## Computed values for crystals of space group Pmm2 that contain sulfur: maximum zone-centre phonon frequency without LO shift and lattice parameter a

Below are the maximum zone-centre phonon frequency without LO shift and lattice parameter a of 9 crystals of space group Pmm2 that contain sulfur. None of these numbers comes from experiment. They were all calculated in tblite at the GFN1-xTB level.

<table>
<tr><th>crystal</th><th>max. phonon at Γ, no LO shift (cm⁻¹)</th><th>a (Å)</th></tr>
<tr><td>TiW2MoS8</td><td>430</td><td>3.230</td></tr>
<tr><td>VWMo2S8</td><td>433</td><td>3.214</td></tr>
<tr><td>TaW2MoS8</td><td>432</td><td>3.200</td></tr>
<tr><td>W2SeS3</td><td>444</td><td>3.219</td></tr>
<tr><td>ZrTaW2S8</td><td>401</td><td>3.301</td></tr>
<tr><td>NbW2MoS8</td><td>428</td><td>3.214</td></tr>
<tr><td>VW2MoS8</td><td>435</td><td>3.207</td></tr>
<tr><td>VW3S8</td><td>451</td><td>3.187</td></tr>
<tr><td>TaW3S8</td><td>446</td><td>3.187</td></tr>
</table>

Now follow one group of the periodic table: VW2MoS8 3.207 Å, NbW2MoS8 3.214 Å, TaW2MoS8 3.200 Å. Only one element changes, moving down the group. The lattice parameter a does not rise or fall all the way. A rough rule holds in this set. A larger lattice parameter a tends to come with a lower maximum zone-centre phonon frequency without LO shift. Treat it as a tendency only. The trend does not hold for every pair. Compare W2SeS3 with TaW2MoS8. The lattice parameter a of W2SeS3 is 3.219 Å, that of TaW2MoS8 is 3.200 Å. But the maximum zone-centre phonon frequency without LO shift of W2SeS3 is higher, at 444 cm⁻¹ against 432 cm⁻¹.